The workflow computed defect formation energy, density of states near the Fermi level and outward shift of the neighbours for 14 point defects in crystals that contain zirconium. It used r2SCAN as the method and VASP as the program. The results are collected in the following table.

```
crystal,crystal structure,defect,defect formation energy (eV),DOS within 0.4 eV of the Fermi level (states/eV per atom),mean outward shift of neighbours (Å)
Zr3Sn,Pm-3n,"Sn-on-Zr antisite, cell of 32 atoms",-0.8,1.101,0.0
Zr2Ir,I4/mcm,"Zr-on-Ir antisite, cell of 24 atoms",1.2,1.041,0.1
Zr5CdPb3,P6_3/mcm,"Cd-on-Pb antisite, cell of 36 atoms",1.0,0.784,0.0
ZrZn2,cubic Laves,"Zn-on-Zr antisite, cell of 24 atoms",1.0,0.728,0.0
ZrFe2,cubic Laves,"Fe vacancy, cell of 23 atoms",3.0,0.689,0.0
Zr2TaC,P6_3/mmc,"Zr vacancy, cell of 31 atoms",4.6,0.681,0.1
Zr3N2,R-3c,"Zr vacancy, cell of 29 atoms",1.4,0.498,0.2
Zr3TiN4,Pm-3m,"Ti-on-Zr antisite, cell of 32 atoms",0.3,0.387,0.0
Zr2Hf2TiN5,C2/m,"N vacancy (next to 2 Hf, 1 Ti and 3 Zr), cell of 29 atoms",3.7,0.369,0.0
ZrTi4N5,C2/m,"Ti vacancy (site 2 of 2), cell of 29 atoms",2.9,0.322,0.1
Zr3TaC4,R-3m,"Zr vacancy (site 2 of 2), cell of 31 atoms",9.1,0.254,0.1
ZrTa2C3,Immm,"Zr vacancy, cell of 29 atoms",5.3,0.232,0.0
ZrNbC2,R-3m,"Zr vacancy, cell of 27 atoms",6.6,0.231,0.1
ZrTaC2,R-3m,"Ta vacancy, cell of 27 atoms",6.4,0.219,0.1
```

- Sorting by defect formation energy gives a rough picture of the density of states near the Fermi level. Crystals with a higher defect formation energy mostly have a lower density of states near the Fermi level.
- The tendency does not hold for every pair. For the Zr-on-Ir antisite in Zr2Ir, the defect formation energy is higher than for the Ti-on-Zr antisite in Zr3TiN4 (1.2 eV and 0.3 eV), but the density of states near the Fermi level is higher (1.041 states/eV per atom and 0.387 states/eV per atom).
- The defect formation energy ranges from -0.8 eV for the Sn-on-Zr antisite in Zr3Sn to 9.1 eV for the Zr vacancy in Zr3TaC4.

The workflow treats the defects as neutral. The reference for exchanged atoms is the pure elements.